Calculations with Tersoff, performed in LAMMPS, provide the outward shift of the neighbours and maximum shift of a host atom of the 7 point defects in crystals that contain silicon gathered in the following table.

| crystal | crystal structure | defect | mean outward shift of neighbours (Å) | max. shift of a host atom (Å) |
|---|---|---|---|---|
| SiC | R3m | C vacancy (site 5 of 5), cell of 69 atoms | -0.192 | 0.194 |
| SiGe3 | R-3m | Ge-on-Si antisite, +1% biaxial strain in the (0001) plane, cell of 32 atoms | 0.032 | 0.038 |
| Si5Ge | P2/m | Si-on-Ge antisite, cell of 24 atoms | -0.031 | 0.036 |
| Si3C | P-4m2 | Si vacancy (next to 4 Si), cell of 31 atoms | 0.003 | 0.100 |
| SiO2 | I-4 | O vacancy (site 2 of 2), cell of 35 atoms | -0.321 | 0.948 |
| Si5Ge3 | Pmm2 | Ge-on-Si antisite (next to 2 Ge and 2 Si), +1.5% biaxial strain in the (001) plane, cell of 32 atoms | 0.034 | 0.035 |
| Si7Ge | R3 | Si-on-Ge antisite, cell of 32 atoms | -0.043 | 0.048 |

Crystals with a larger maximum shift of a host atom tend to have a smaller outward shift of the neighbours. Not every pair follows this pattern. Although the Ge-on-Si antisite in SiGe3 has a larger maximum shift of a host atom than the Si-on-Ge antisite in Si5Ge, 0.038 Å versus 0.036 Å, its outward shift of the neighbours of 0.032 Å is larger than that of the Si-on-Ge antisite in Si5Ge, which is -0.031 Å.

In terms of outward shift of the neighbours, the table spans from the O vacancy in SiO2, at -0.321 Å, up to the Ge-on-Si antisite in Si5Ge3, at 0.034 Å. The mean outward shift of the neighbours is -0.002 Å among the 4 crystals that contain germanium and -0.170 Å among the remaining ones.